# Table of net spin moments per atom: crystals that contain aluminium

Listed here are the net spin moments per atom of 8 crystals that contain aluminium, as obtained from PBEsol calculations run in FLEUR MaX-R8.1. The calculations used structures that had first been relaxed with PBE. One column, the mean atomic mass, comes from the formula rather than from the calculations.

| crystal | structure | mean atomic mass (u) | net moment per atom (μB) |
|---|---|---|---|
| MnAlInCo | Imma | 63.92 | 0.626 |
| Mn2Al3InCo2 | Fmmm | 52.94 | 0.385 |
| TiAl2Co | Heusler | 40.19 | 0.344 |
| Al3Co4Si | R3 | 43.10 | 0.124 |
| HfAl2Co3 | P6/mmm | 68.21 | 0.086 |
| AlCoRh2 | P-3m1 | 72.93 | 0.000 |
| AlCoIr2 | P-3m1 | 117.59 | 0.000 |
| AlCoRu2 | P-3m1 | 72.01 | 0.000 |

On the whole, a higher mean atomic mass goes together with a smaller net spin moment per atom in this table. One exception is MnAlInCo. Its mean atomic mass is higher than that of TiAl2Co (63.92 u against 40.19 u), and still its net spin moment per atom, at 0.626 μB, is larger than that of TiAl2Co, at 0.344 μB.